We calculated the shear modulus and volume per atom of 6 crystals of four elements with PBE in VASP, and the table summarizes the results.

```
crystal       structure  shear modulus (GPa)  volume per atom (Å³)
Al2Ga2PN3          P3m1                 78.7                  13.2
TiAl5CoMo        P4/mmm                 64.6                  14.7
AlGaAsP      I2_12_12_1                 44.5                  22.2
Li3LaAsP           P3m1                 41.5                  18.5
Rb4PdPtC4          C2/m                 14.7                  27.3
Na4MgTe2Br2      I4/mmm                 13.9                  28.1
```

Na4MgTe2Br2 has the largest volume per atom in the table (28.1 Å³), and Al2Ga2PN3 the smallest (13.2 Å³). The shear modulus and the volume per atom tend to move in opposite directions here: a higher shear modulus usually comes with a smaller volume per atom. Compare AlGaAsP with Li3LaAsP. Although AlGaAsP has the higher shear modulus (44.5 GPa versus 41.5 GPa), its volume per atom of 22.2 Å³ is larger than the 18.5 Å³ of Li3LaAsP. Averaged over the 3 crystals that contain aluminium, the volume per atom is 16.7 Å³. For the remaining crystals the mean is 24.6 Å³.